## Computed effective electron mass, bulk modulus and shear modulus for crystals that contain tin

The table lists 10 crystals that contain tin with their effective electron mass, bulk modulus and shear modulus. All values were calculated with LDA in the unnamed plane-wave code.

```
crystal    structure  electron mass (mₑ)  bulk modulus (GPa)  shear modulus (GPa)
Zn6SnO8        Fm-3m                0.22                 169                   65
SrCaSn2O6     P4/mmm                0.23                 175                   93
SiGeSn2O8       Immm                0.25                 244                  121
SrSn2PbO6     P4/mmm                0.25                 175                   96
SiGe2SnO8       Cmm2                0.28                 253                  138
SiGe2SnO8       C2/m                0.28                 249                  140
SiSn3C4        P-43m                0.47                 163                  106
Si3SnC4        P-43m                0.59                 205                  153
TiSnS4           I-4                0.60                  22                   13
Li8SnO6       P6_3cm                0.61                  82                   46
```

In general, a higher shear modulus goes with a higher bulk modulus. An exception to the trend: SiSn3C4 has a higher shear modulus than SrCaSn2O6 (106 GPa against 93 GPa), but a lower bulk modulus (163 GPa against 175 GPa). At the top of the range in shear modulus is Si3SnC4, with 153 GPa. At the bottom is TiSnS4, with 13 GPa.